Volume per atom, density and formation energy for crystals that contain zirconium

This table collects calculated volume per atom, density and formation energy for 16 crystals that contain zirconium, obtained with r2SCAN+SOC as implemented in the unnamed plane-wave code. From the formula alone follows the mean atomic mass, so this column is not a calculated result.

```
crystal        structure  mean atomic mass (u)  volume per atom (Å³)  density (g/cm³)  formation energy (eV/atom)
ZrCdSeC             P3m1                    74                22.854              5.4                     −0.0909
ZrTi2C3             Immm                    37                11.168              5.5                     −0.9786
Zr2Pb2P3Cl3        P-6m2                    80                22.979              5.8                     −0.7659
ZrCdCu2Te4          Aem2                   105                30.344              5.8                     −0.3764
ZrTi3N4           I4/mmm                    36                10.217              5.9                     −1.8878
ZrZn4Sb2As2       P4/mmm                    83                22.519              6.1                     −0.1998
ZrV3N4            I4/mmm                    38                 9.601              6.5                     −1.2451
ZrMoSi              Fmmm                    72                16.360              7.3                     −0.5326
ZrZn2        cubic Laves                    74                16.490              7.5                     −0.3259
ZrNb2CN2            P3m1                    53                11.384              7.7                     −1.1943
Zr2TaGe2          P4/mbm                   102                18.361              9.2                     −0.7931
ZrHfC2            P4/mmm                    73                12.764              9.6                     −1.0997
ZrTaCu2            P-6m2                   100                16.155             10.3                      0.2835
ZrTiW2N2            Amm2                    89                13.155             11.3                     −0.7107
ZrHfTaN3            P3m1                    82                11.397             12.0                     −1.5986
ZrHf2TaN4           P3m1                    86                11.412             12.5                     −1.6941
```

In general, a higher formation energy goes with a larger volume per atom in this table, though not in every case. Compared with Zr2Pb2P3Cl3, ZrTaCu2 has the higher formation energy (0.2835 eV/atom against −0.7659 eV/atom), but its volume per atom, 16.155 Å³, is smaller than the 22.979 Å³ of Zr2Pb2P3Cl3. Among these crystals, the highest formation energy belongs to ZrTaCu2, at 0.2835 eV/atom, and the lowest to ZrTi3N4, at −1.8878 eV/atom. A mean formation energy of −1.3884 eV/atom holds for the 6 crystals that contain nitrogen, against −0.4879 eV/atom for all others.